Calculations with r2SCAN in VASP 6.6.1 were carried out for 8 sheets that contain tellurium, and the resulting ionisation energy and electron affinity are tabulated below. Before the values were computed, the structures were relaxed with rev-vdW-DF2.

\begin{tabular}{lrrr}
\hline
crystal & form & ionisation energy (eV) & electron affinity (eV) \\
\hline
GeSb2Te4 & 2 layers & 4.6 & 4.179 \\
GeBi2Te4 & single layer & 5.4 & 4.091 \\
PbSb2Te4 & 2 layers & 4.8 & 4.284 \\
MoTe2 & 2 layers & 5.0 & 3.876 \\
SnSb2Te4 & 2 layers & 4.7 & 4.231 \\
PbBi2Te4 & single layer & 5.6 & 4.269 \\
WMoTe4 & 2 layers & 4.9 & 3.759 \\
WTe2 & 4 layers & 4.7 & 3.716 \\
\hline
\end{tabular}

For the crystals listed here, the electron affinity cannot be predicted from the ionisation energy in any clear way.